For 9 crystals that contain indium, the density and volume per atom listed here were calculated with r2SCAN, using VASP. As for the mean atomic mass, it follows from the formula and involves no calculation.

```
crystal     structure  density (g/cm³)  mean atomic mass (u)  volume per atom (Å³)
AlInAs2         P-4m2              4.8                 72.91                 25.47
In2Ru     cubic Laves              9.4                110.24                 19.57
In3BAs4            Cm              5.6                 81.87                 24.32
In2PN            P3m1              5.6                 68.66                 20.37
InB3As4            Cm              5.5                 55.87                 16.92
InSb2          rutile              5.8                119.45                 33.98
InAs         P6_3/mmc              5.7                 94.87                 27.59
InPd        rock salt              9.1                110.62                 20.15
In4Bi3Sb        P-4m2              6.6                151.00                 37.72
```

Broadly, the mean atomic mass and the density move in the same direction: the higher the one, the higher the other, with some exceptions. An exception appears with InSb2 and In2Ru. Although InSb2 has the higher mean atomic mass (119.45 u against 110.24 u), its density of 5.8 g/cm³ is lower than the 9.4 g/cm³ of In2Ru. Compared with In2Ru, InSb2 has the heavier atoms, yet its volume per atom of 33.98 Å³, against 19.57 Å³, is enough to make it the less dense of the two. Averaged over the 4 crystals that contain arsenic, the density comes to 5.4 g/cm³, while the others average 7.3 g/cm³. At the top of the range in density stands In2Ru with 9.4 g/cm³, while AlInAs2, with 4.8 g/cm³, sits at the bottom.